Table of mean nearest-neighbour distance, density and minimum direct gap for crystals that contain nitrogen

We calculated the mean nearest-neighbour distance, density and minimum direct gap of 10 crystals that contain nitrogen with PBE in CP2K 2026.2, and the table summarizes the results.

```
crystal     structure  mean nearest-neighbour distance (Å)  density (g/cm³)  minimum direct gap (eV)
AlIn2N3        P6_3mc                                2.041             5.75                      0.4
Ga2InN3         I-4m2                                2.023             6.18                      0.5
NbN            I4_1md                                2.225             8.10                      0.7
Al4GaIn2N7       Imm2                                1.949             4.89                      1.3
Y2AlGaN4           Pm                                2.019             4.61                      1.4
Sc3In2N5         C2/m                                2.249             5.92                      1.5
Sc3GaN4          R-3m                                2.222             4.88                      1.6
Si2GeN4         I-42d                                1.771             4.21                      3.2
AlB2N3             Cm                                1.544             2.85                      3.2
AlN         NiAs type                                2.051             3.95                      4.8
```

Crystals with a larger minimum direct gap mostly have a lower density, though this is a tendency and not a strict rule. The trend does not hold for NbN and AlIn2N3. The minimum direct gap is 0.7 eV for NbN and 0.4 eV for AlIn2N3, while the density is 8.10 g/cm³ and 5.75 g/cm³ respectively, so the density of NbN is higher. Of all the crystals listed, AlN has the largest minimum direct gap, at 4.8 eV. The smallest value belongs to AlIn2N3, at 0.4 eV.

As a rule, PBE overestimates volumes slightly, so the densities it gives are slightly low.